## Calculated maximum atomic spin moment, surface energy, work function and density of states near the Fermi level of films with (100) faces that contain nickel

I ran PBE calculations in VASP 6.6.1 for 11 films with (100) faces that contain nickel, and the table below gives the maximum atomic spin moment, surface energy, work function and density of states near the Fermi level that came out of them.

```
crystal         crystal structure    film  max. spin moment of an atom (μB)  surface energy (J/m²)  work function (eV)  DOS within 0.2 eV of the Fermi level (states/eV per atom)
La2NiS4(100)               I4/mmm  11.7 Å                              0.73                   0.43                5.07                                                        0.6
ErNiRuSi2(100)              I-4m2   4.0 Å                              2.50                   1.75                4.23                                                        1.5
MnGaNi2(100)               I4/mmm   7.6 Å                              3.88                   1.76                4.42                                                        0.7
Fe3Ni2(100)                  C2/m  17.4 Å                              2.70                   2.07                4.58                                                        1.0
Ni2Rh3(100)                  C2/m   3.8 Å                              0.84                   2.13                4.82                                                        2.0
Fe2CoNi(100)                 Imm2   7.4 Å                              2.91                   2.14                4.21                                                        0.9
Co4NiRh2(100)                Imm2   6.5 Å                              1.93                   2.19                4.47                                                        1.3
Fe5Ni(100)                   Cmmm   6.0 Å                              2.80                   2.24                4.72                                                        1.1
FeNi(100)                  P4/nmm   6.2 Å                              2.89                   2.34                4.26                                                        1.1
Fe4Ni(100)                   C2/m  11.6 Å                              2.85                   2.65                4.11                                                        1.0
FeNiB2(100)                 I-4m2   4.4 Å                              2.09                   2.81                4.91                                                        0.6
```

The work function and the maximum atomic spin moment broadly run against each other here, so that a larger work function usually comes with a smaller maximum atomic spin moment. An example that does not follow the pattern is MnGaNi2(100), whose work function of 4.42 eV exceeds the 4.11 eV of Fe4Ni(100), while the maximum atomic spin moment of MnGaNi2(100) (3.88 μB) is larger than that of Fe4Ni(100) (2.85 μB). Of all the crystals in the table, MnGaNi2(100) has the largest maximum atomic spin moment, at 3.88 μB, while La2NiS4(100) has the smallest, at 0.73 μB.